Crystals of space group P4mm that contain antimony: volume per atom, lattice parameter c and density of states near the Fermi level

The table lists the volume per atom, lattice parameter c and density of states near the Fermi level of 7 crystals of space group P4mm that contain antimony, calculated with LDA in VASP 6.6.1.

| crystal | volume per atom (Å³) | c (Å) | DOS within 0.2 eV of the Fermi level (states/eV per atom) |
|---|---|---|---|
| BaScAg2Sb4 | 24.86 | 10.6166 | 0.55 |
| BaZrAg2Sb4 | 24.74 | 10.9057 | 0.37 |
| BaHfAg2Sb4 | 24.58 | 10.8140 | 0.38 |
| BaTiAg2Sb4 | 24.16 | 10.6668 | 0.53 |
| BaNbAg2Sb4 | 24.16 | 10.6650 | 0.38 |
| Co3Pd3Sb2 | 13.72 | 7.5626 | 0.73 |
| Co3Ni3Sb2 | 11.96 | 7.2326 | 0.86 |

Crystals with a larger lattice parameter c tend to have a lower density of states near the Fermi level. BaTiAg2Sb4 has a larger lattice parameter c than BaNbAg2Sb4, 10.6668 Å against 10.6650 Å, but a higher density of states near the Fermi level, 0.53 states/eV per atom against 0.38 states/eV per atom. This runs against the trend.